Crystals that contain magnesium compared by volume per atom, density and formation energy

Values of volume per atom, density and formation energy were computed with PBE in ABINIT 10.8.3 for 9 crystals that contain magnesium. They are listed below.

```
crystal,structure,volume per atom (Å³),density (g/cm³),formation energy (eV/atom)
BaNa2MgN2O8,P-3,11.82,3.649,-1.175
BaNa2MgPNO8,P3,12.30,3.671,-1.855
MgZnO2,P3m1,12.23,4.130,-2.015
Mg3ZnO4,Pm-3m,9.75,4.305,-2.327
MgNbO3,cubic perovskite,12.73,4.310,-2.133
Mg2GeSnO6,R3,10.75,5.191,-2.039
MgHgTeSe,R3m,31.95,5.606,-0.624
MgHg2Te3,Imm2,36.08,6.200,-0.390
MgHfO3,R3c,11.61,7.175,-3.142
```

The volume per atom and the formation energy tend to increase together: crystals with a larger volume per atom mostly have a higher formation energy. One exception is MgNbO3. Its volume per atom is larger than that of BaNa2MgN2O8 (12.73 Å³ against 11.82 Å³), but its formation energy, −2.133 eV/atom, is lower than that of BaNa2MgN2O8, −1.175 eV/atom. MgHg2Te3 has the highest formation energy (−0.390 eV/atom) and MgHfO3 the lowest (−3.142 eV/atom).